# Point defects in crystals that contain germanium: gap between filled and empty levels and maximum atomic spin moment

Calculations with HSE06@PBE in GPAW gave the gap between filled and empty levels and maximum atomic spin moment of 16 point defects in crystals that contain germanium, which are collected in the table. Structural relaxation had been carried out earlier with PBEsol, not with the method of these calculations.

```
crystal,crystal structure,defect,gap between filled and empty levels (eV),max. spin moment of an atom (μB)
GeSeS,Cc,12.5% Sb,0.67,0.247
Mg2SiGeN4,Pc,"Bi-doped, cell of 32 atoms",0.98,0.106
Si2GeN4,Pm,12.5% Bi,1.27,0.145
GeO2,P3_221,16.7% Bi,1.29,0.188
Ge2SiN4,Pm,"N vacancy (site 2 of 8), cell of 41 atoms",1.31,0.170
Si3GeO8,P-4,"Sb-doped, cell of 24 atoms",1.39,0.194
SiGeS4,I-4,"As-doped, cell of 30 atoms",1.49,0.290
SiGe2Sn3N8,Pm,6.25% C,1.57,0.224
SiGeSnN4,Pm,12.5% C,1.84,0.238
Ge3N4,P6_3/m,6.25% C,2.04,0.245
HfSi2GeO8,I-4,"Si vacancy (site 1 of 2), cell of 23 atoms",2.15,0.421
GeC3O8,C2,6.25% N,2.32,0.278
GeSn3O8,Pmmm,"N-doped, cell of 24 atoms",2.42,0.299
SiGeO4,P-42_1m,12.5% N,2.43,0.287
SiGe5N8,Cc,"C-doped, cell of 28 atoms",2.58,0.252
ZrHfGe2O8,I-4,"N-doped, cell of 24 atoms",2.58,0.274
```

- As a tendency, the crystals whose gap between filled and empty levels is larger also show a larger maximum atomic spin moment.
- Compared with the Si vacancy in HfSi2GeO8, C-doped SiGe5N8 has a larger gap between filled and empty levels, 2.58 eV against 2.15 eV. Its maximum atomic spin moment, however, is smaller: 0.252 μB against 0.421 μB.
- Of all entries, the Si vacancy in HfSi2GeO8 has the largest maximum atomic spin moment (0.421 μB) and Bi-doped Mg2SiGeN4 the smallest (0.106 μB).